For 8 point defects in crystals that contain phosphorus, the density of states near the Fermi level and defect formation energy were calculated with r2SCAN+rVV10. The program used was the unnamed code. The table below shows the results.

| crystal | crystal structure | defect | DOS within 0.4 eV of the Fermi level (states/eV per atom) | defect formation energy (eV) |
|---|---|---|---|---|
| InBP2 | R3m | P-on-In antisite, cell of 28 atoms | 0.04 | -0.227 |
| LiNi2P2 | I4/mmm | Ni vacancy, cell of 24 atoms | 0.49 | 1.288 |
| Co2P | I4/mmm | Co vacancy, +1.5% biaxial strain in the (001) plane, cell of 23 atoms | 0.56 | 1.405 |
| VCrP2Se8 | C2 | Se vacancy (site 2 of 4), cell of 35 atoms | 0.17 | 1.817 |
| V5P3N | P6_3/mcm | O interstitial, cell of 37 atoms | 0.77 | 2.154 |
| CaCuP | P6_3/mmc | Ca vacancy, cell of 23 atoms | 0.20 | 3.823 |
| SrCaCu2P2 | P-3m1 | Ca vacancy, cell of 23 atoms | 0.21 | 3.924 |
| MoP | WC type | P interstitial, cell of 37 atoms | 0.38 | 5.160 |

In this table, the defect formation energy and the density of states near the Fermi level show no clear relation. Of all crystals in the table, the P interstitial in MoP has the highest defect formation energy and the P-on-In antisite in InBP2 the lowest.